## Calculated density and lattice parameter a for crystals with the cubic perovskite structure

The table below lists density and lattice parameter a for 13 crystals with the cubic perovskite structure, all calculated with LDA in VASP.

```
crystal	density (g/cm³)	a (Å)
NaTiSe3	4.4	4.89
CsCaF3	4.4	4.41
BaBiO3	8.1	4.32
PbZrO3	8.1	4.14
KZrO3	4.2	4.13
KMnF3	3.6	4.10
RbTeO3	6.4	4.08
NaTeO3	5.2	4.00
KMgF3	3.4	3.89
TiHgO3	8.8	3.83
CaTiO3	4.1	3.81
SrCoO3	6.2	3.74
LiLaO3	6.4	3.69
```

We could not find any clear link between lattice parameter a and density in these results. The lattice parameter a hardly differs between TiHgO3 (3.83 Å) and CaTiO3 (3.81 Å), while the density clearly does (8.8 g/cm³ and 4.1 g/cm³). The lattice parameter a is largest for NaTiSe3, at 4.89 Å, and smallest for LiLaO3, at 3.69 Å.